This entry collects density of states near the Fermi level and maximum atomic spin moment for 8 films with (110) faces. None of the values is measured: I calculated all of them in FLEUR MaX-R8.1 with LDA. The structures used here had been relaxed beforehand with PBEsol, not with the method of the calculations themselves.

<table>
<tr><th>crystal</th><th>crystal structure</th><th>film</th><th>DOS within 0.2 eV of the Fermi level (states/eV per atom)</th><th>max. spin moment of an atom (μB)</th></tr>
<tr><td>MnAl2Pt3(110)</td><td>–</td><td>13 Å, Mn at the surface</td><td>0.51</td><td>3.855</td></tr>
<tr><td>MnZn(110)</td><td>CsCl type</td><td>8.3 Å</td><td>1.01</td><td>3.087</td></tr>
<tr><td>FeRu2Sn(110)</td><td>Heusler</td><td>8.7 Å</td><td>1.14</td><td>2.799</td></tr>
<tr><td>Fe3Ni2(110)</td><td>–</td><td>8 Å, Fe at the surface</td><td>1.21</td><td>2.649</td></tr>
<tr><td>Co3Ni2Ru(110)</td><td>Pmmm</td><td>8.1 Å</td><td>1.56</td><td>1.664</td></tr>
<tr><td>Co5Ni2(110)</td><td>–</td><td>9 Å, Ni at the surface</td><td>1.31</td><td>1.658</td></tr>
<tr><td>CoNiCu2(110)</td><td>Pmmm</td><td>8.1 Å</td><td>1.20</td><td>1.643</td></tr>
<tr><td>Ni(110)</td><td>fcc</td><td>7.3 Å</td><td>1.87</td><td>0.749</td></tr>
</table>

The largest maximum atomic spin moment in the table belongs to MnAl2Pt3(110) (3.855 μB), the smallest to Ni(110) (0.749 μB). A larger maximum atomic spin moment mostly goes with a lower density of states near the Fermi level in this table. The tendency does not hold for Co3Ni2Ru(110) and CoNiCu2(110): with 1.664 μB the maximum atomic spin moment of Co3Ni2Ru(110) is larger than the 1.643 μB of CoNiCu2(110), while the density of states near the Fermi level of Co3Ni2Ru(110), 1.56 states/eV per atom, is higher than that of CoNiCu2(110), 1.20 states/eV per atom.